For 11 films that contain titanium, the table gives the density of states near the Fermi level and work function obtained from PBE calculations in SIESTA. The crystal structures had been relaxed with PBEsol before these calculations.

```
crystal          crystal structure                    film  DOS within 0.2 eV of the Fermi level (states/eV per atom)  work function (eV)
TiPdGe(10-10)                P-62m                   3.8 Å                                                      1.270                 4.4
Ti2S2O(11-20)                P-6m2                  10.0 Å                                                      0.310                 4.3
TiNbSi2Ge2(100)                 C2                   4.3 Å                                                      0.475                 4.2
HfTiSi2Ge2(100)                 C2                   4.3 Å                                                      0.591                 4.1
TiMo2(010)                  P2_1/m                  11.0 Å                                                      1.004                 4.1
Ti3V2Si10(001)                   –  11 Å, V at the surface                                                      0.593                 3.9
TiSi2(100)                    Fddd                   5.9 Å                                                      0.699                 3.8
Ti2CN(010)                    C2/m                   7.5 Å                                                      0.363                 3.2
TiMoN(110)                  I4_1md                   7.4 Å                                                      0.826                 3.0
HfTi3(100)                    Imm2                   4.5 Å                                                      1.730                 2.7
ZrTi2N3(110)                I4/mmm                   8.7 Å                                                      0.492                 2.2
```

The work function gives no clear indication of the density of states near the Fermi level here.